### Calculated density, bulk modulus and elastic constant C11 for crystals of space group P3m1 that contain oxygen

The table below lists density, bulk modulus and elastic constant C11 for 11 crystals of space group P3m1 that contain oxygen. All values are calculated, using SevenNet-0 in SevenNet.

```
crystal      density (g/cm³)  bulk modulus (GPa)  C11 (GPa)
HfTiSO                 8.286                 100      157.7
La2LuY3O9              6.558                 129      200.9
AlIn3C2O2              5.622                 118      151.3
MgCd2NiO4              5.298                  93      122.8
Mg2Zn3Cd3O8            5.261                 107      144.1
LiGa2AgO4              5.196                  90      135.9
MgNiO2                 5.024                 155      258.6
MgCo7O8                4.791                 102      139.4
Mg4HfGeO8              4.710                  99      128.6
AlCuO2                 4.503                 117      184.0
Al3InC2O2              4.074                 136      212.0
```

LiGa2AgO4 has the lowest bulk modulus here, 90 GPa. At the other end is MgNiO2, with 155 GPa. Crystals with a higher elastic constant C11 mostly have a higher bulk modulus as well. It's a tendency, not a rule. HfTiSO and Mg2Zn3Cd3O8 go against this. HfTiSO has the higher elastic constant C11 of the two (157.7 GPa against 144.1 GPa), but its bulk modulus is lower: 100 GPa against 107 GPa.